Calculated shear modulus, Poisson's ratio, bulk modulus and volume per atom of crystals of four elements

We calculate the shear modulus, Poisson's ratio, bulk modulus and volume per atom of 16 crystals of four elements with PET-OMAD-S+D3(BJ) in UPET, and the following table reports the results.

| crystal | structure | shear modulus (GPa) | Poisson's ratio | bulk modulus (GPa) | volume per atom (Å³) |
|---|---|---|---|---|---|
| AlInBN3 | Cm | 94 | 0.3076 | 214 | 9.9 |
| BiSb3Se2S4 | Cm | 22 | 0.2937 | 47 | 23.6 |
| Cd3TeSeS | Pmm2 | 14 | 0.3816 | 54 | 27.8 |
| LiGaSeS | P2/m | 31 | 0.2821 | 61 | 16.8 |
| Zr3HfSi4Se4 | I4mm | 84 | 0.2245 | 124 | 17.2 |
| ZrHfPb2S6 | Pmc2_1 | 29 | 0.2145 | 41 | 21.4 |
| MgZnW2O8 | P2 | 62 | 0.3235 | 155 | 10.8 |
| WMoSe2S2 | Pm | 49 | 0.2334 | 76 | 17.6 |
| NaInW2O8 | P2 | 45 | 0.3330 | 120 | 11.9 |
| Cd5Te2Se2S | R3m | 13 | 0.3809 | 52 | 28.7 |
| GaIn2Sb2As | Imm2 | 22 | 0.3146 | 52 | 29.2 |
| BiSbTe2S | R3m | 24 | 0.2917 | 49 | 27.9 |
| GaB2Sb2As | Imm2 | 58 | 0.2439 | 93 | 18.7 |
| LuScV2O8 | I-4m2 | 55 | 0.3431 | 156 | 12.0 |
| ScAlIn2N4 | Cm | 55 | 0.3409 | 154 | 13.5 |
| WMoTe3S | Pmn2_1 | 45 | 0.2304 | 68 | 21.5 |

Among these crystals, AlInBN3 has the highest bulk modulus, 214 GPa, and ZrHfPb2S6 the lowest, 41 GPa. On the whole, the bulk modulus grows with the shear modulus, although the trend admits exceptions. One exception concerns ZrHfPb2S6 and Cd3TeSeS: ZrHfPb2S6 has the higher shear modulus, 29 GPa compared with 14 GPa, but its bulk modulus, 41 GPa, is lower than the 54 GPa of Cd3TeSeS.